The table below lists the density and density of states near the Fermi level of 10 crystals of the CsCl type, all calculated with HSE06 in VASP 6.6.1.

| crystal | density (g/cm³) | DOS within 0.2 eV of the Fermi level (states/eV per atom) |
|---|---|---|
| CoSi | 6.9 | 0.10 |
| CdO | 8.8 | 0.18 |
| CuAu | 14.7 | 0.23 |
| AuPd | 15.4 | 0.37 |
| AuPt | 19.9 | 0.49 |
| GaRu | 10.6 | 0.53 |
| SnTe | 7.1 | 0.55 |
| MnSi | 6.7 | 0.65 |
| PtRu | 17.0 | 0.79 |
| TiSi | 4.3 | 0.96 |

The density of states near the Fermi level ranges from 0.10 states/eV per atom for CoSi to 0.96 states/eV per atom for TiSi. Within this set, the density of states near the Fermi level of a crystal gives little indication of its density.